Net spin moment per atom and density of crystals of space group P-62m

We calculated net spin moment per atom and density for 9 crystals of space group P-62m with r2SCAN, running VASP 6.6.1. The values follow.

```
crystal,net moment per atom (μB),density (g/cm³)
Sc3TiO6,0.082,3.268
Y3TiO6,0.086,3.985
La6TiVO12,0.121,4.619
TiCoGe,0.179,7.337
La3VO6,0.200,4.650
Y3CrO6,0.300,4.070
ThFePb,0.453,11.735
CoRhAs,0.476,9.435
MnRhAs,1.284,8.555
```

Net spin moment per atom ranges from 0.082 μB for Sc3TiO6 to 1.284 μB for MnRhAs. Where the density is higher, the net spin moment per atom is mostly larger too. An exception is TiCoGe. Its density, 7.337 g/cm³, is higher than that of Y3CrO6, 4.070 g/cm³, but its net spin moment per atom, 0.179 μB, is smaller than the 0.300 μB of Y3CrO6. Averaged over the 5 crystals that contain oxygen, the net spin moment per atom is 0.158 μB, against 0.598 μB for the rest.